## Computed values of maximum atomic spin moment, work function, surface energy and density of states near the Fermi level for films that contain nickel

Listed in the table are the maximum atomic spin moment, work function, surface energy and density of states near the Fermi level of 8 films that contain nickel, computed with PBEsol using the unnamed code.

| crystal | crystal structure | film | max. spin moment of an atom (μB) | work function (eV) | surface energy (J/m²) | DOS within 0.2 eV of the Fermi level (states/eV per atom) |
|---|---|---|---|---|---|---|
| NbNiO4(010) | P2/c | 10.9 Å | 1.25 | 7.36 | 1.3 | 0.38 |
| Ni3Au2(10-11) | R-3m | 4.7 Å | 0.80 | 5.14 | 1.5 | 1.64 |
| ScMnNi2P2(010) | Pmc2_1 | 13.7 Å | 2.88 | 3.15 | 1.9 | 0.69 |
| MnGaNi2(100) | I4/mmm | 5.6 Å | 3.76 | 4.53 | 2.1 | 0.68 |
| FeNiCu(11-20) | P3m1 | 6.2 Å | 2.87 | 4.45 | 2.4 | 0.87 |
| Ni5Pd(100) | C2/m | 15.1 Å | 0.81 | 4.73 | 2.5 | 1.71 |
| Fe2Co3Ni(110) | Pmm2 | 6.0 Å | 2.74 | 5.11 | 2.5 | 1.11 |
| CoNiCu(110) | I4mm | 8.7 Å | 1.86 | 4.85 | 2.5 | 1.00 |

The maximum atomic spin moment is largest for MnGaNi2(100) (3.76 μB) and smallest for Ni3Au2(10-11) (0.80 μB). A larger work function and a smaller maximum atomic spin moment tend to go together in these crystals, even if not every crystal fits the pattern. Fe2Co3Ni(110) and Ni5Pd(100) are an example that does not fit. Although the work function of Fe2Co3Ni(110) is larger (5.11 eV, versus 4.73 eV for Ni5Pd(100)), its maximum atomic spin moment is larger (2.74 μB, versus 0.81 μB). Ni3Au2(10-11) and Fe2Co3Ni(110) have nearly the same work function, 5.14 eV and 5.11 eV, but clearly different values of maximum atomic spin moment: 0.80 μB and 2.74 μB.